Crystals of space group P3m1: minimum optical phonon frequency, mean nearest-neighbour distance, density and maximum zone-centre phonon frequency without LO shift

Calculated minimum optical phonon frequency, mean nearest-neighbour distance, density and maximum zone-centre phonon frequency without LO shift are given for 7 crystals of space group P3m1. The calculations used rev-vdW-DF2 and were run in VASP.

| crystal | min. optical phonon at Γ (cm⁻¹) | mean nearest-neighbour distance (Å) | density (g/cm³) | max. phonon at Γ, no LO shift (cm⁻¹) |
|---|---|---|---|---|
| Ge3Te2Se | 60.38 | 2.796 | 5.883 | 182.0 |
| TiWTe3Se | 21.55 | 2.687 | 7.660 | 298.8 |
| WMoTe3Se | 24.27 | 2.675 | 8.515 | 308.1 |
| WMoTe3S | 26.06 | 2.636 | 8.264 | 390.2 |
| WMoTeSe3 | 24.94 | 2.578 | 8.215 | 336.6 |
| Mo2Se3S | 26.62 | 2.498 | 6.443 | 424.4 |
| MgGeN2 | 156.41 | 1.886 | 4.271 | 797.6 |

WMoTe3Se has the highest density in this set (8.515 g/cm³). The lowest value is that of MgGeN2 (4.271 g/cm³). Crystals with a higher minimum optical phonon frequency tend to have a lower density, though not in every case. A counterexample is WMoTe3S against TiWTe3Se: its minimum optical phonon frequency is higher (26.06 cm⁻¹ against 21.55 cm⁻¹), but its density of 8.264 g/cm³ is higher than the 7.660 g/cm³ of TiWTe3Se. The mean density is 8.163 g/cm³ over the 4 crystals that contain tungsten and 5.532 g/cm³ over all other entries.